**Minimum direct gaps for a set of crystals of four elements**

This table records the minimum direct gaps calculated for 8 crystals of four elements. VASP 6.6.1 was used with r2SCANh throughout. The geometries used here came from an earlier relaxation with PBEsol. The column of mean atomic mass was derived from the formulas alone.

| crystal | structure | mean atomic mass (u) | minimum direct gap (eV) |
|---|---|---|---|
| Na2LiScF6 | Fm-3m | 21.2 | 8.13 |
| YScAlN3 | P3m1 | 33.8 | 2.57 |
| Sr2SeSO6 | Pm | 38.2 | 5.03 |
| Sc2Cu2SeS3 | C2 | 49.0 | 2.16 |
| ZrTiPb2O6 | I4/m | 64.9 | 3.45 |
| AlInCu2Se4 | I-4 | 73.1 | 1.37 |
| HfTiPb2O6 | Amm2 | 73.7 | 3.38 |
| ZrTiPb2Se6 | Cm | 102.7 | 1.23 |

Of the crystals in the table, Na2LiScF6 had the largest minimum direct gap, at 8.13 eV, and ZrTiPb2Se6 the smallest, at 1.23 eV. Crystals with a higher mean atomic mass mostly had a smaller minimum direct gap. ZrTiPb2O6 and YScAlN3 went against this. With a mean atomic mass of 64.9 u, ZrTiPb2O6 exceeded YScAlN3, at 33.8 u, yet the minimum direct gap of ZrTiPb2O6 was 3.45 eV and thus larger than the 2.57 eV of YScAlN3.